The table below collects the calculated volume per atom, density of states near the Fermi level and density of 7 crystals of space group Pm-3n, obtained with WC in GPAW 26.7.0.

| crystal | volume per atom (Å³) | DOS within 0.2 eV of the Fermi level (states/eV per atom) | density (g/cm³) |
|---|---|---|---|
| Zr3Sn | 21.6 | 1.383 | 7.5 |
| Nb3Al | 17.1 | 1.532 | 7.4 |
| Nb3Os | 16.7 | 0.659 | 11.7 |
| Ti3Au | 16.1 | 0.971 | 8.8 |
| AlW3 | 15.3 | 0.416 | 15.7 |
| Mo3Si | 14.5 | 0.499 | 9.1 |
| Re3Si | 14.2 | 0.939 | 17.2 |

At the top of the range in volume per atom stands Zr3Sn with 21.6 Å³, while Re3Si, with 14.2 Å³, sits at the bottom. Broadly, the volume per atom and the density move in opposite directions, with some exceptions.

An exception appears with Zr3Sn and Nb3Al. Although Zr3Sn has the larger volume per atom (21.6 Å³ against 17.1 Å³), its density of 7.5 g/cm³ is higher than the 7.4 g/cm³ of Nb3Al. Density equals the mean atomic mass divided by the volume per atom. With mass in u and volume in Å³, multiplying by 1.6605 gives the density in g/cm³.